### Density of states near the Fermi level and mean nearest-neighbour distance of crystals that contain indium

For 12 crystals that contain indium, density of states near the Fermi level and mean nearest-neighbour distance were calculated with PBE, using Quantum ESPRESSO. The table gives the results.

| crystal | DOS within 0.2 eV of the Fermi level (states/eV per atom) | mean nearest-neighbour distance (Å) |
|---|---|---|
| ZrInCuBi (P4/nmm) | 0.4 | 2.89 |
| Ca3In (Fm-3m) | 0.7 | 3.49 |
| InAg3 (I4/mmm) | 0.3 | 2.99 |
| LaInPd (P-62m) | 0.8 | 2.98 |
| InBP2 (R3m) | 0.1 | 2.14 |
| InSb (C2/m) | 0.6 | 3.29 |
| Sc3InB (Pm-3m) | 1.0 | 2.54 |
| Ga3InB (Pm-3m) | 0.5 | 2.45 |
| LiIn (Fd-3m) | 0.2 | 2.99 |
| InAgSn (Cm) | 0.4 | 3.09 |
| In4Au (Ccce) | 0.4 | 2.90 |
| In3Te2S (P-3m1) | 0.5 | 2.97 |

1.0 states/eV per atom for Sc3InB is the highest density of states near the Fermi level listed. The lowest is 0.1 states/eV per atom, for InBP2. No clear link between mean nearest-neighbour distance and density of states near the Fermi level appears here.